Crystals of two elements: mean nearest-neighbour distance and maximum zone-centre phonon frequency without LO shift

This table contains calculated mean nearest-neighbour distance and maximum zone-centre phonon frequency without LO shift for 14 crystals of two elements. Method: PBE+D3. Program: CP2K 2026.2. Unlike the other quantities, the mean atomic mass requires no calculation beyond the formula.

| crystal | structure | mean atomic mass (u) | mean nearest-neighbour distance (Å) | max. phonon at Γ, no LO shift (cm⁻¹) |
|---|---|---|---|---|
| SiSb2 | Pa-3 | 90.54 | 2.79 | 242.8 |
| AlSb | wurtzite | 74.37 | 2.68 | 321.0 |
| AsTe | rock salt | 101.26 | 2.96 | 141.1 |
| HgTe | P3_221 | 164.09 | 2.79 | 161.8 |
| HgSe | zinc blende | 139.78 | 2.68 | 127.9 |
| ZnSe | zinc blende | 72.18 | 2.46 | 210.6 |
| Li2S | antifluorite | 15.31 | 2.43 | 414.4 |
| ZnO | zinc blende | 40.69 | 2.00 | 368.4 |
| SnSe2 | CdI2 type | 92.22 | 2.76 | 238.1 |
| RbAu | CsCl type | 141.22 | 3.52 | 76.3 |
| Hg3As2 | Pn-3m | 150.32 | 2.82 | 132.4 |
| Sn3N4 | P6_3/m | 58.88 | 2.05 | 728.6 |
| LaSe | rock salt | 108.94 | 3.03 | 183.1 |
| Li3Ga | Fm-3m | 22.64 | 2.71 | 404.5 |

- A higher mean atomic mass mostly goes with a larger mean nearest-neighbour distance in this set.
- An exception is HgSe: its mean atomic mass is higher than that of SiSb2 (139.78 u against 90.54 u), but its mean nearest-neighbour distance is smaller (2.68 Å against 2.79 Å).
- For HgSe and RbAu, the mean atomic mass is 139.78 u and 141.22 u respectively, nearly the same, whereas the mean nearest-neighbour distance is 2.68 Å and 3.52 Å.
- Of all entries, RbAu has the largest mean nearest-neighbour distance, 3.52 Å, and ZnO the smallest mean nearest-neighbour distance, 2.00 Å.